### Table of lattice parameter a and Fermi velocity, crystals of the CdI2 type

Calculated lattice parameter a and Fermi velocity for 12 crystals of the CdI2 type follow. Method: PBE+D3(BJ), program: GPAW.

```
crystal  a (Å)  mean Fermi velocity (×10⁵ m/s)
PdTe2    4.039                            6.82
TaTe2    3.635                            5.49
ZrTe2    3.866                            5.35
HfTe2    3.879                            5.17
NbS2     3.318                            4.85
IrS2     3.505                            4.74
TiTe2    3.690                            4.55
MoSe2    3.262                            3.81
NaS2     3.353                            3.57
GeSe2    3.600                            3.35
VTe2     3.570                            3.22
CoO2     2.815                            1.52
```

Of all entries, PdTe2 shows the largest lattice parameter a (4.039 Å) and CoO2 the smallest (2.815 Å). Fermi velocity and lattice parameter a tend to rise together: where Fermi velocity is higher, lattice parameter a is usually larger. Compare NbS2 and GeSe2: Fermi velocity is 4.85 ×10⁵ m/s and 3.35 ×10⁵ m/s, lattice parameter a is 3.318 Å and 3.600 Å. So NbS2 has the higher Fermi velocity but the smaller lattice parameter a. Lattice parameter a climbs steadily along the series TiTe2 3.690 Å, ZrTe2 3.866 Å, HfTe2 3.879 Å. Mean lattice parameter a: 3.780 Å for the 6 crystals that contain tellurium, 3.309 Å for the rest.